## Summary of computed surface energy, ionisation energy and band gap for films that contain gallium

The following table contains the calculated surface energy, ionisation energy and band gap for 10 films that contain gallium. All values were obtained with PBEsol in Quantum ESPRESSO.

```
crystal           crystal structure    film  surface energy (J/m²)  ionisation energy (eV)  band gap (eV)
AlGa4N5(100)                    I-4  14.1 Å                    3.5                   5.806           0.18
GaN(10-10)                 wurtzite  13.8 Å                    1.8                   5.751           1.64
Al2Ga2SiO8(001)                C2/m  22.3 Å                    1.7                   6.679           1.85
Ga2In3P5(100)                    C2  13.5 Å                    1.1                   4.694           1.13
GaAgO2(11-20)                  R-3m   9.0 Å                    1.0                   5.279           0.73
Al2GaAsP2(11-20)               P3m1   7.8 Å                    0.9                   5.487           1.14
AlGaIn3P5(010)                 Imm2   6.0 Å                    0.8                   5.204           0.26
Ga2AsP(100)                  Pmn2_1   5.9 Å                    0.8                   5.199           0.24
Al3GaSb4(11-20)                 R3m   4.4 Å                    0.5                   5.081           1.28
Al2Ga3Sb5(11-20)                R3m   4.3 Å                    0.5                   4.958           1.12
```

A tendency was seen for the ionisation energy to be higher in crystals with a higher surface energy. The trend was broken by Ga2In3P5(100) and AlGaIn3P5(010): although the surface energy was higher for Ga2In3P5(100) (1.1 J/m²) than for AlGaIn3P5(010) (0.8 J/m²), the ionisation energy of Ga2In3P5(100) was lower, at 4.694 eV against 5.204 eV. With 6.679 eV, Al2Ga2SiO8(001) showed the highest ionisation energy of all entries. At the other end, the ionisation energy of Ga2In3P5(100) was 4.694 eV.